**Worked example: formation energy and minimum direct gap of crystals of space group P4/nmm**

Consider 16 crystals of space group P4/nmm. For each of them, formation energy and minimum direct gap were calculated with PBEsol, using Quantum ESPRESSO, and the results are collected in the table.

```json
[
  {"crystal": "NaZnAs", "formation energy (eV/atom)": -0.39, "minimum direct gap (eV)": 0.408},
  {"crystal": "KMgBi", "formation energy (eV/atom)": -0.50, "minimum direct gap (eV)": 0.463},
  {"crystal": "SrCdSbF", "formation energy (eV/atom)": -1.80, "minimum direct gap (eV)": 0.723},
  {"crystal": "NaMgAs", "formation energy (eV/atom)": -0.62, "minimum direct gap (eV)": 0.989},
  {"crystal": "NaMgSb", "formation energy (eV/atom)": -0.51, "minimum direct gap (eV)": 1.137},
  {"crystal": "LaSF", "formation energy (eV/atom)": -3.16, "minimum direct gap (eV)": 1.289},
  {"crystal": "LaAgSO", "formation energy (eV/atom)": -2.06, "minimum direct gap (eV)": 1.322},
  {"crystal": "NaMgP", "formation energy (eV/atom)": -0.61, "minimum direct gap (eV)": 1.617},
  {"crystal": "NaLiTe", "formation energy (eV/atom)": -0.98, "minimum direct gap (eV)": 2.289},
  {"crystal": "NaLaSO", "formation energy (eV/atom)": -2.34, "minimum direct gap (eV)": 3.144},
  {"crystal": "CsLaMoO5", "formation energy (eV/atom)": -2.63, "minimum direct gap (eV)": 3.167},
  {"crystal": "LaIO", "formation energy (eV/atom)": -2.95, "minimum direct gap (eV)": 3.258},
  {"crystal": "Na2GaH4ClO4", "formation energy (eV/atom)": -1.50, "minimum direct gap (eV)": 4.119},
  {"crystal": "Na2AlH4ClO4", "formation energy (eV/atom)": -1.73, "minimum direct gap (eV)": 4.466},
  {"crystal": "SrMgF4", "formation energy (eV/atom)": -3.63, "minimum direct gap (eV)": 5.921},
  {"crystal": "BaSrF4", "formation energy (eV/atom)": -3.96, "minimum direct gap (eV)": 6.792}
]
```

Next, set minimum direct gap against formation energy. On the whole, the crystals with a larger minimum direct gap are those with a lower formation energy. Against the tendency, Na2GaH4ClO4 combines a larger minimum direct gap than LaSF (4.119 eV against 1.289 eV) with a formation energy that is higher (−1.50 eV/atom against −3.16 eV/atom). The minimum direct gap ranges from 0.408 eV for NaZnAs up to 6.792 eV for BaSrF4.